For 14 crystals that contain aluminium, the table gives formation energy and density. Everything in it was computed with WC in SIESTA.

```
crystal          structure  formation energy (eV/atom)  density (g/cm³)
ZrAlWC              P6_3mc                     −0.4478              8.8
AlNiCuRu              P4mm                     −0.1815              8.5
AlAuSn2              P-3m1                     −0.0949              8.3
Al2Au         antifluorite                     −0.4651              7.5
Sc4AlIn3N8              Cm                     −1.3023              6.0
AlGa2SbAs2N2          P3m1                     −0.1986              5.6
Al3GaTe3Se            Immm                     −0.3354              5.3
ScAlCu2O4            P-3m1                     −2.2999              4.8
Al2Ga3InAs6           P3m1                     −0.3364              4.7
Al3Ag           Cu3Au type                      0.0162              4.7
AlInAs2                R3m                     −0.3259              4.7
AlGa2As2P             P3m1                     −0.4053              4.3
AlIn3P4              P-43m                     −0.2925              4.2
Al5InN6                 Cm                     −1.3806              4.1
```

The formation energy and the density don't appear to be related in any obvious way here. The highest formation energy here belongs to Al3Ag, at 0.0162 eV/atom. The lowest formation energy belongs to ScAlCu2O4, at −2.2999 eV/atom.